# Effective hole mass, effective electron mass and volume per atom for a set of crystals of four elements

The table below lists the effective hole mass, effective electron mass and volume per atom of 16 crystals of four elements, as calculated with r2SCAN in VASP.

<table>
<tr><th>crystal</th><th>structure</th><th>hole mass (mₑ)</th><th>electron mass (mₑ)</th><th>volume per atom (Å³)</th></tr>
<tr><td>ZnCd5Se4S2</td><td>R3</td><td>0.306</td><td>0.12</td><td>26.6</td></tr>
<tr><td>GaCd2AuS4</td><td>I-42m</td><td>0.407</td><td>0.12</td><td>23.2</td></tr>
<tr><td>Hg2Ge2N3Cl3</td><td>R3</td><td>0.755</td><td>0.13</td><td>17.3</td></tr>
<tr><td>Mg3Zn3Te5Se</td><td>P3m1</td><td>0.379</td><td>0.24</td><td>30.0</td></tr>
<tr><td>Y3Al2BN6</td><td>P3m1</td><td>2.099</td><td>0.27</td><td>13.6</td></tr>
<tr><td>Al3B2As3P2</td><td>R3m</td><td>0.297</td><td>0.27</td><td>18.2</td></tr>
<tr><td>MgAlGaO4</td><td>R3m</td><td>1.138</td><td>0.34</td><td>10.3</td></tr>
<tr><td>Al4Ga2As3P3</td><td>Pm</td><td>0.265</td><td>0.34</td><td>21.6</td></tr>
<tr><td>BaSrAs2O6</td><td>Cm</td><td>0.932</td><td>0.37</td><td>15.0</td></tr>
<tr><td>CuAg3Sb4S8</td><td>Pm</td><td>1.469</td><td>0.38</td><td>23.0</td></tr>
<tr><td>GaIn3Tl4Se8</td><td>P-42m</td><td>0.556</td><td>0.41</td><td>28.4</td></tr>
<tr><td>MgCdC2S6</td><td>R-3</td><td>1.130</td><td>0.54</td><td>19.2</td></tr>
<tr><td>K2NaAsCl6</td><td>Fm-3m</td><td>2.296</td><td>0.56</td><td>27.3</td></tr>
<tr><td>Pb5TeSe2S2</td><td>I-4m2</td><td>0.307</td><td>0.58</td><td>35.0</td></tr>
<tr><td>K6NbSbSe8</td><td>R3</td><td>1.396</td><td>0.62</td><td>32.6</td></tr>
<tr><td>LaYSc2O6</td><td>P4/mmm</td><td>0.728</td><td>0.63</td><td>13.0</td></tr>
</table>

The volume per atom ranges from 10.3 Å³ for MgAlGaO4 to 35.0 Å³ for Pb5TeSe2S2. If the crystals are sorted by effective hole mass, the values of volume per atom show no recognisable trend. The table may be divided into the 5 crystals that contain selenium and the others. The mean volume per atom is 30.5 Å³ in the first group and 18.3 Å³ in the second. The calculations do not decide whether all the crystals can be made, and some of them have not been made at all.